Calculations with HSE06 in VASP 6.6.1 gave the band gaps shown here. The table contains 14 crystals that contain magnesium. These calculations start from structures relaxed with PBE. The mean atomic mass follows directly from the formula of each crystal.

| crystal | structure | band gap (eV) | mean atomic mass (u) |
|---|---|---|---|
| Mg8ZnCdO10 | R-3m | 3.973 | 26.61 |
| MgZnCd2Sn4O12 | R3 | 2.914 | 49.07 |
| MgZn2Te3 | P3m1 | 2.099 | 89.64 |
| Mg3Cd3Se2S4 | P3m1 | 2.704 | 58.03 |
| Y2MgS4 | P-6m2 | 2.682 | 47.19 |
| RbMgF3 | cubic perovskite | 9.195 | 33.35 |
| MgAgSb | P4/nmm | 0.000 | 84.64 |
| Mg2Zn2Te2SeS | P4mm | 0.000 | 68.20 |
| MgCdO2 | P4/mmm | 1.787 | 42.18 |
| MgZn2CdSe4 | P-42m | 2.252 | 72.92 |
| CaMgF4 | Pmmn | 8.536 | 23.40 |
| Mg4Se3O | R3m | 2.333 | 43.77 |
| MgBeO2 | P3m1 | 5.543 | 16.33 |
| MgZn2CdO4 | Pm | 2.248 | 41.43 |

In most cases, the crystal with the higher mean atomic mass has the smaller band gap. Some pairs break this pattern. MgZnCd2Sn4O12 and MgZn2CdO4 go against this tendency. MgZnCd2Sn4O12 has the higher mean atomic mass of the two (49.07 u against 41.43 u). Yet its band gap is larger (2.914 eV against 2.248 eV).